Table of band gap on the k-point mesh and maximum atomic spin moment for crystals that contain manganese

In this round I calculated band gap on the k-point mesh and maximum atomic spin moment for 12 crystals that contain manganese using VASP with r2SCAN, and I list the values here. I did not relax the structures in this step. They come from an earlier relaxation with PBE+U. A gap below 0.1 eV counts as zero. The mean atomic mass column is taken from the formulas and not from any of the runs. Whether all of these crystals can actually be made is not shown by calculations like these, and some of them exist only on paper.

```
crystal      structure  gap on the k-point mesh (eV)  mean atomic mass (u)  max. spin moment of an atom (μB)
MnHg2TeO6          P-1                          0.12                 67.97                              4.48
Sr2MnIrO6       P2_1/c                          0.00                 51.84                              4.18
Ba3Mn2MoO9    P6_3/mmc                          0.00                 50.79                              3.80
HfMn2O4         P4_122                          1.96                 50.34                              4.50
Ba4ZrMn3O12       R-3m                          2.36                 49.87                              2.81
Mn2Te3O8          C2/c                          2.21                 47.74                              4.54
Nb2Mn2PbO9      Cmc2_1                          0.00                 46.21                              3.81
Mn7Cd4CoO16      P-4m2                          0.00                 41.04                              4.22
Mn2Co3CuO8        R-3m                          0.52                 34.16                              4.27
MnZn2CrF10      P2_1/c                          0.92                 30.55                              3.76
Ti2Mn2FeO8        Cmce                          0.00                 29.96                              4.11
Mn2S3O9         P6_3/m                          0.53                 25.00                              4.26
```

Knowing the band gap on the k-point mesh of a crystal here tells me little about its maximum atomic spin moment. The maximum atomic spin moment ranges from 2.81 μB for Ba4ZrMn3O12 to 4.54 μB for Mn2Te3O8.